## Crystals of space group P31m that contain selenium and their longitudinal speed of sound, lattice parameter a, Young's modulus and Poisson's ratio

For 14 crystals of space group P31m that contain selenium, this entry gives longitudinal speed of sound, lattice parameter a, Young's modulus and Poisson's ratio as obtained from PBEsol calculations in VASP.

```json
[
  {"crystal": "CdHg5Se6", "longitudinal speed of sound (km/s)": 3.0, "a (Å)": 7.515, "Young's modulus (GPa)": 38, "Poisson's ratio": 0.38},
  {"crystal": "Cd5HgSe6", "longitudinal speed of sound (km/s)": 3.4, "a (Å)": 7.471, "Young's modulus (GPa)": 40, "Poisson's ratio": 0.37},
  {"crystal": "Mg3Zn3Te5Se", "longitudinal speed of sound (km/s)": 3.7, "a (Å)": 7.520, "Young's modulus (GPa)": 42, "Poisson's ratio": 0.34},
  {"crystal": "Mg6Te5Se", "longitudinal speed of sound (km/s)": 3.8, "a (Å)": 7.800, "Young's modulus (GPa)": 32, "Poisson's ratio": 0.36},
  {"crystal": "ZnBe3Cd2Te3Se3", "longitudinal speed of sound (km/s)": 4.1, "a (Å)": 7.038, "Young's modulus (GPa)": 69, "Poisson's ratio": 0.30},
  {"crystal": "Mg3Zn2CdSe6", "longitudinal speed of sound (km/s)": 4.2, "a (Å)": 7.186, "Young's modulus (GPa)": 47, "Poisson's ratio": 0.35},
  {"crystal": "Mg3Zn3TeSe5", "longitudinal speed of sound (km/s)": 4.2, "a (Å)": 7.176, "Young's modulus (GPa)": 49, "Poisson's ratio": 0.35},
  {"crystal": "Mg6TeSe5", "longitudinal speed of sound (km/s)": 4.3, "a (Å)": 7.405, "Young's modulus (GPa)": 38, "Poisson's ratio": 0.36},
  {"crystal": "Mg3ZnCd2Se3S3", "longitudinal speed of sound (km/s)": 4.5, "a (Å)": 7.128, "Young's modulus (GPa)": 48, "Poisson's ratio": 0.36},
  {"crystal": "Zn6Se5S", "longitudinal speed of sound (km/s)": 4.5, "a (Å)": 6.836, "Young's modulus (GPa)": 75, "Poisson's ratio": 0.31},
  {"crystal": "Mg3Zn2CdSe3S3", "longitudinal speed of sound (km/s)": 4.7, "a (Å)": 7.033, "Young's modulus (GPa)": 52, "Poisson's ratio": 0.35},
  {"crystal": "Zn3Be3Te2Se3S", "longitudinal speed of sound (km/s)": 4.7, "a (Å)": 6.704, "Young's modulus (GPa)": 88, "Poisson's ratio": 0.28},
  {"crystal": "Zn3Be3TeSe3S2", "longitudinal speed of sound (km/s)": 5.1, "a (Å)": 6.556, "Young's modulus (GPa)": 96, "Poisson's ratio": 0.28},
  {"crystal": "Mg6SeS5", "longitudinal speed of sound (km/s)": 5.9, "a (Å)": 7.028, "Young's modulus (GPa)": 47, "Poisson's ratio": 0.36}
]
```

A higher Young's modulus goes, on the whole, with a smaller lattice parameter a. Compared with Mg6TeSe5, Mg3Zn3Te5Se has a higher Young's modulus, 42 GPa against 38 GPa. Even so, its lattice parameter a of 7.520 Å is larger than that of Mg6TeSe5, 7.405 Å. In the comparison of Mg3Zn3TeSe5 with Mg6SeS5, too, the tendency does not hold. With 49 GPa, Mg3Zn3TeSe5 has the higher Young's modulus of the two (Mg6SeS5: 47 GPa), yet its lattice parameter a of 7.176 Å is larger than the 7.028 Å found for Mg6SeS5.